### Lattice parameter c and lattice parameter b across crystals of space group Cmm2 that contain tellurium

This brief covers 6 crystals of space group Cmm2 that contain tellurium. For each, it gives lattice parameter c and lattice parameter b. The values come from r2SCAN calculations run in the unnamed plane-wave code.

```
crystal	c (Å)	b (Å)
SrZrAg2Te4	5.3839	10.3298
Zn3CdTe2Se2	5.9883	8.5349
BaZrAg2Te4	5.9894	10.6423
ZnCd3Te2S2	6.0602	8.7155
TaAu3Te2S2	6.0729	8.9168
ZnCd3Te2Se2	6.2107	8.8606
```

For lattice parameter b, BaZrAg2Te4 leads with 10.6423 Å. Zn3CdTe2Se2 comes last with 8.5349 Å. There is no clear pattern between the lattice parameter b and the lattice parameter c in this data. A mean lattice parameter b of 8.7037 Å holds for the 3 crystals that contain cadmium. The remaining ones average 9.9630 Å.